The table lists Young's modulus and longitudinal speed of sound for 9 crystals of three elements, calculated with PET-OMat-S in UPET.

| crystal | structure | Young's modulus (GPa) | longitudinal speed of sound (km/s) |
|---|---|---|---|
| ZrTi2N3 | Immm | 344.67 | 8.45 |
| Mn2MoSi | Heusler | 276.87 | 7.08 |
| W2MoSi6 | C222 | 318.56 | 6.64 |
| CoNi4Si10 | C2/m | 122.44 | 6.50 |
| V2CrRh5 | Imm2 | 259.45 | 5.79 |
| Ta6CN2 | C2/m | 272.07 | 5.06 |
| TaNbO5 | Cm | 62.05 | 4.69 |
| Al2CuAg2 | R3m | 93.06 | 4.54 |
| NiRhPb4 | I422 | 57.19 | 2.83 |

A higher longitudinal speed of sound generally goes with a higher Young's modulus in this set. Against this tendency, CoNi4Si10 has a higher longitudinal speed of sound than Ta6CN2 (6.50 km/s against 5.06 km/s) and still a lower Young's modulus (122.44 GPa against 272.07 GPa). ZrTi2N3 has the highest Young's modulus in the table, 344.67 GPa. The lowest Young's modulus, 57.19 GPa, belongs to NiRhPb4.